Volume per atom and density of crystals of 5 elements

For 16 crystals of 5 elements, volume per atom and density were calculated with MACE-MPA-0, using MACE. The results are tabulated below. The mean atomic mass column comes from the chemical formula, not from the calculations.

```json
[
  {"crystal": "BaZrAl4SiGe3", "structure": "Pm", "volume per atom (Å³)": 21.70, "mean atomic mass (u)": 58, "density (g/cm³)": 4.5},
  {"crystal": "ZnCu2GeSe2S2", "structure": "C2", "volume per atom (Å³)": 20.79, "mean atomic mass (u)": 61, "density (g/cm³)": 4.9},
  {"crystal": "KNaTaNbO6", "structure": "F-43m", "volume per atom (Å³)": 12.99, "mean atomic mass (u)": 43, "density (g/cm³)": 5.5},
  {"crystal": "ZrTiSiSnO8", "structure": "P-1", "volume per atom (Å³)": 11.05, "mean atomic mass (u)": 34, "density (g/cm³)": 5.2},
  {"crystal": "HfTi2Nb3C5N", "structure": "Cm", "volume per atom (Å³)": 11.08, "mean atomic mass (u)": 52, "density (g/cm³)": 7.8},
  {"crystal": "Mg2ZnHgTe3S", "structure": "Pmm2", "volume per atom (Å³)": 31.18, "mean atomic mass (u)": 91, "density (g/cm³)": 4.9},
  {"crystal": "MgZnCd2Te2Se2", "structure": "P1", "volume per atom (Å³)": 30.78, "mean atomic mass (u)": 91, "density (g/cm³)": 4.9},
  {"crystal": "ZnAl2In2CdO8", "structure": "Imm2", "volume per atom (Å³)": 12.04, "mean atomic mass (u)": 42, "density (g/cm³)": 5.8},
  {"crystal": "BaSr2Hf4PbO12", "structure": "I4/mmm", "volume per atom (Å³)": 14.40, "mean atomic mass (u)": 71, "density (g/cm³)": 8.2},
  {"crystal": "Al2Ga3SbAs3N3", "structure": "P31m", "volume per atom (Å³)": 17.91, "mean atomic mass (u)": 54, "density (g/cm³)": 5.0},
  {"crystal": "ZrHfTiVO8", "structure": "Pm", "volume per atom (Å³)": 19.20, "mean atomic mass (u)": 41, "density (g/cm³)": 3.6},
  {"crystal": "BaCaYTaO6", "structure": "F-43m", "volume per atom (Å³)": 15.09, "mean atomic mass (u)": 54, "density (g/cm³)": 6.0},
  {"crystal": "AlGa2InPN3", "structure": "Pm", "volume per atom (Å³)": 14.45, "mean atomic mass (u)": 44, "density (g/cm³)": 5.1},
  {"crystal": "Al8Ga2SbAs5P4", "structure": "C2", "volume per atom (Å³)": 22.81, "mean atomic mass (u)": 49, "density (g/cm³)": 3.6},
  {"crystal": "SrCaHfGeO6", "structure": "F-43m", "volume per atom (Å³)": 12.39, "mean atomic mass (u)": 47, "density (g/cm³)": 6.4},
  {"crystal": "HfMn3Fe3SiGe5", "structure": "P2", "volume per atom (Å³)": 13.75, "mean atomic mass (u)": 69, "density (g/cm³)": 8.4}
]
```

Density and volume per atom tend to move in opposite directions: where density is higher, volume per atom is usually smaller. The tendency does not hold for BaSr2Hf4PbO12 and ZrTiSiSnO8. Despite a higher density (8.2 g/cm³ against 5.2 g/cm³), BaSr2Hf4PbO12 has a larger volume per atom, 14.40 Å³ against 11.05 Å³. The mean atomic mass of BaSr2Hf4PbO12 is 71 u, compared with 34 u for ZrTiSiSnO8. This is why BaSr2Hf4PbO12 ends up denser although each of its atoms takes more room. Density is mean atomic mass over volume per atom. The same break in the trend shows for Mg2ZnHgTe3S and ZrHfTiVO8. The density of Mg2ZnHgTe3S is higher, 4.9 g/cm³ against 3.6 g/cm³, while its volume per atom (31.18 Å³) is larger than that of ZrHfTiVO8 (19.20 Å³). Why Mg2ZnHgTe3S is denser than ZrHfTiVO8 even with its larger volume per atom: its atoms weigh 91 u on average, those of ZrHfTiVO8 only 41 u. As density is mean atomic mass over volume per atom, that accounts for it. Mean density: 6.9 g/cm³ for the 5 crystals that contain hafnium, 5.0 g/cm³ for the rest.